**Formation energy and elastic constant C13 for a set of crystals that contain selenium**

For 12 crystals that contain selenium I computed formation energy and elastic constant C13 at the PET-OMat-S level in UPET. The table gives the values.

| crystal | formation energy (eV/atom) | C13 (GPa) |
|---|---|---|
| NiSe (NiAs type) | -0.23 | 83 |
| GeSnTeSe (R3m) | -0.26 | 20 |
| CrAgSeS (R3m) | -0.35 | 50 |
| Cd4HgTe4Se (R3m) | -0.42 | 23 |
| Zn4Cd4Te7Se (P3m1) | -0.48 | 23 |
| Cd6TeSe5 (P3m1) | -0.59 | 29 |
| MgCd5Se4S2 (P3m1) | -0.73 | 32 |
| Zn5Se2S3 (I-4m2) | -0.77 | 50 |
| MgZn3CdSe5 (R3m) | -0.78 | 31 |
| ZnBe3SeS3 (R3m) | -0.89 | 37 |
| Hf5Se4 (I4/m) | -0.95 | 63 |
| Ca3SeS2 (P-3m1) | -2.11 | 33 |

Of all the crystals, NiSe has the highest formation energy, at -0.23 eV/atom, and Ca3SeS2 has the lowest, at -2.11 eV/atom. Within this set, the formation energy does not follow the elastic constant C13 in any recognizable manner. The 5 crystals that contain sulfur have a mean formation energy of -0.97 eV/atom. The others have a mean of -0.53 eV/atom.